**Density, refractive index, birefringence and minimum direct gap of crystals of three elements**

Using the unnamed code, the density, refractive index, birefringence and minimum direct gap were calculated at the r2SCAN level for 10 crystals of three elements, and the values are summarised in the following table.

| crystal | density (g/cm³) | long-wavelength refractive index | birefringence, extraordinary less ordinary index | minimum direct gap (eV) |
|---|---|---|---|---|
| Li2HfF6 (P-31m) | 5.205 | 1.5 | 0.0074 | 8.414 |
| ScAlO3 (R-3c) | 4.230 | 2.1 | -0.0922 | 4.510 |
| LiTaO3 (R3c) | 7.453 | 2.2 | 0.0093 | 4.381 |
| LiNbO3 (R3c) | 4.641 | 2.2 | -0.0569 | 4.071 |
| SiPbO3 (cubic perovskite) | 9.210 | 2.3 | 0.0000 | 3.749 |
| PbTiO3 (P4mm) | 7.599 | 2.4 | -0.0647 | 3.153 |
| SrTiO3 (cubic perovskite) | 5.109 | 2.4 | 0.0000 | 2.628 |
| Al4AsP3 (R3m) | 2.711 | 2.7 | 0.0009 | 2.628 |
| Zn3BeTe4 (P-43m) | 5.498 | 2.8 | 0.0000 | 2.308 |
| AlIn3P4 (P-43m) | 4.229 | 3.0 | 0.0000 | 1.687 |

Crystals with a larger minimum direct gap generally have a lower refractive index. Of the crystals considered, Li2HfF6 has the largest minimum direct gap, at 8.414 eV, whereas AlIn3P4, at 1.687 eV, has the smallest.